# A table of sheets that contain bismuth and their ionisation energy, electron affinity and band gap

For a first look at sheets that contain bismuth, the table shows the ionisation energy, electron affinity and band gap of 12 of them, as calculated with LDA in PySCF. Keep in mind that the structures were first relaxed with PBE+D3(BJ), and only then were the values calculated with another method.

```
crystal                      form  ionisation energy (eV)  electron affinity (eV)  band gap (eV)
BiSbSe3                  3 layers                   5.475                   5.253            0.2
BiSbTeSe2                2 layers                   5.464                   4.968            0.5
BiSbTe2Se    parallel, Te over Se                   5.173                   4.739            0.4
Bi2Te3                   3 layers                   5.175                   4.729            0.4
Bi3SbTe6                 3 layers                   5.094                   4.718            0.4
Bi4Te4SeS            single layer                   5.612                   4.717            0.9
BiSbTe3                  3 layers                   5.029                   4.692            0.3
Bi2Te2Se             single layer                   5.538                   4.671            0.9
Bi2Sb2Te5Se          single layer                   5.337                   4.639            0.7
BiSb3Te4Se2          single layer                   5.237                   4.544            0.7
BiSb3Te6             single layer                   5.285                   4.507            0.8
BiI3                 single layer                   6.757                   4.323            2.4
```

Crystals with a larger band gap mostly have a smaller electron affinity. Here is one case that does not fit: the band gap is 0.5 eV for BiSbTeSe2 and 0.3 eV for BiSbTe3, while the electron affinity is 4.968 eV for BiSbTeSe2 and 4.692 eV for BiSbTe3, so BiSbTeSe2 has the larger electron affinity of the two. The band gap runs from 0.2 eV for BiSbSe3 up to 2.4 eV for BiI3. If you take only the 8 crystals that contain antimony, their band gap averages 0.5 eV, compared with 1.1 eV for the rest.